For 12 crystals that contain zirconium we computed the Young's modulus and formation energy with PET-MAD-S 1.6 in UPET 0.3.1, and the results are collected in the table.

<table>
<tr><th>crystal</th><th>structure</th><th>Young's modulus (GPa)</th><th>formation energy (eV/atom)</th></tr>
<tr><td>MgZrTlIr</td><td>F-43m</td><td>88.4</td><td>-0.2307</td></tr>
<tr><td>ZrPd3Si3Ge</td><td>Pm</td><td>106.1</td><td>-0.4214</td></tr>
<tr><td>Zr3V2Ru3Si</td><td>P-6</td><td>126.4</td><td>-0.4346</td></tr>
<tr><td>Zr2TaAu</td><td>Ama2</td><td>156.1</td><td>-0.2353</td></tr>
<tr><td>Zr2Ta2Si3Ge</td><td>Pm</td><td>185.5</td><td>-0.4019</td></tr>
<tr><td>ZrCdN2</td><td>R-3m</td><td>210.4</td><td>-0.9661</td></tr>
<tr><td>ZrTiCS</td><td>R3m</td><td>266.8</td><td>-1.4566</td></tr>
<tr><td>Zr3Ta5Si8</td><td>Pm</td><td>267.0</td><td>-0.6691</td></tr>
<tr><td>Zr4Hf2CN5</td><td>C2/m</td><td>348.3</td><td>-1.8547</td></tr>
<tr><td>ZrHfTi6N8</td><td>P2/m</td><td>369.9</td><td>-1.9545</td></tr>
<tr><td>Zr2W3MoN6</td><td>Cm</td><td>397.8</td><td>-0.7579</td></tr>
<tr><td>Zr2HfNbN4</td><td>P-6m2</td><td>420.2</td><td>-1.8054</td></tr>
</table>

A lower Young's modulus is usually found in the crystals with a higher formation energy, although not in every case. Compare Zr2TaAu with ZrPd3Si3Ge. Although Zr2TaAu has a higher formation energy (-0.2353 eV/atom versus -0.4214 eV/atom), its Young's modulus is higher (156.1 GPa versus 106.1 GPa). For the 3 crystals that contain hafnium, the Young's modulus averages 379.5 GPa, compared with 200.5 GPa for all the others. Among these crystals, MgZrTlIr has the lowest Young's modulus, 88.4 GPa, while Zr2HfNbN4 has the highest Young's modulus, 420.2 GPa.